Calculated maximum atomic spin moments of crystals of space group P-4m2

The following values of maximum atomic spin moments were calculated for 8 crystals of space group P-4m2 with HSEsol, using VASP 6.6.1. All structures were relaxed with PBEsol before these calculations. The mean atomic mass is derived from the formula of each crystal and is not a calculated quantity.

| crystal | mean atomic mass (u) | max. spin moment of an atom (μB) |
|---|---|---|
| MgCuO2 | 30 | 0.7 |
| ZnCuO2 | 40 | 0.6 |
| Li2VSe2 | 45 | 2.6 |
| Li2CrSe2 | 45 | 3.9 |
| Li2CoSe2 | 46 | 2.5 |
| CdCoO2 | 51 | 2.7 |
| Mn2SeO | 51 | 4.3 |
| Gd2O3 | 72 | 6.8 |

The maximum atomic spin moment ranges from 0.6 μB for ZnCuO2 to 6.8 μB for Gd2O3. The maximum atomic spin moment and the mean atomic mass generally rise together across the table. The tendency does not hold for Li2CrSe2 and Li2CoSe2. Although Li2CrSe2 has the larger maximum atomic spin moment, 3.9 μB compared with 2.5 μB, its mean atomic mass of 45 u is lower than the 46 u of Li2CoSe2.